Minimum direct gaps of crystals of space group P3m1 that contain oxygen

This table reports the minimum direct gaps of 10 crystals of space group P3m1 that contain oxygen, calculated with HSE06 using the unnamed code. The geometries used here come from an earlier relaxation with PBEsol. The column of mean atomic masses is derived from the formulas rather than computed.

| crystal | minimum direct gap (eV) | mean atomic mass (u) |
|---|---|---|
| LaAgSO | 1.070 | 73.7 |
| Zn2GeO3 | 1.520 | 41.9 |
| MgZnGeO3 | 1.615 | 35.1 |
| MgZn3O4 | 2.880 | 35.6 |
| MgZn2O3 | 3.042 | 33.8 |
| MgZnO2 | 3.359 | 30.4 |
| LaAl3O6 | 3.927 | 31.6 |
| HfSi3O8 | 6.049 | 32.6 |
| ZrSi3O8 | 6.057 | 25.3 |
| Si3CO8 | 6.937 | 18.7 |

Among these crystals, Si3CO8 has the largest minimum direct gap, 6.937 eV, and LaAgSO the smallest minimum direct gap, 1.070 eV. There is a general tendency for the minimum direct gap to be smaller where the mean atomic mass is higher. An exception is HfSi3O8: its mean atomic mass (32.6 u) is higher than that of MgZnO2 (30.4 u), yet its minimum direct gap, 6.049 eV, is larger than that of MgZnO2 (3.359 eV). A mean minimum direct gap of 6.348 eV is found for the 3 entries that contain silicon, while the remaining entries give 2.488 eV.